**Computed electron affinity, surface energy and ionisation energy of films that contain gallium**

Below are the electron affinity, surface energy and ionisation energy of 12 films that contain gallium. All values were calculated with r2SCAN using VASP 6.6.1.

```
crystal           crystal structure    film  electron affinity (eV)  surface energy (J/m²)  ionisation energy (eV)
GaAlN2(11-20)                   R3m   9.4 Å                     3.4                   2.28                     5.8
Ga3AsN2(110)                 Cmc2_1  10.3 Å                     4.1                   0.92                     5.6
Al2GaAs2P(11-20)               P3m1   7.9 Å                     4.1                   0.85                     5.6
AlGa2As3(010)                  Imm2  12.1 Å                     4.1                   0.70                     5.4
AlGaInAs3(010)                 Imm2  10.3 Å                     4.2                   0.71                     5.2
Ga3In2As5(010)                   Cm   6.2 Å                     4.6                   0.67                     5.2
GaIn3Sb2As2(010)                 Cm   4.4 Å                     3.7                   0.42                     5.2
AlGa4Sb5(100)                  Imm2   4.4 Å                     3.8                   0.48                     5.1
AlGaIn2Sb4(010)                  Cm   9.1 Å                     3.9                   0.50                     4.9
GaInSb2(100)                 Pmn2_1   8.9 Å                     3.9                   0.47                     4.8
GaSb(110)               zinc blende  11.0 Å                     4.0                   0.57                     4.7
CaGaGeH(11-20)                 P3m1   6.2 Å                     3.7                   0.89                     4.2
```

The largest electron affinity in the table belongs to Ga3In2As5(010) (4.6 eV), the smallest to GaAlN2(11-20) (3.4 eV). For this set of crystals, ionisation energy and electron affinity vary without any clear connection. Electron affinity averages 4.1 eV among the 6 crystals that contain arsenic and 3.8 eV among the others.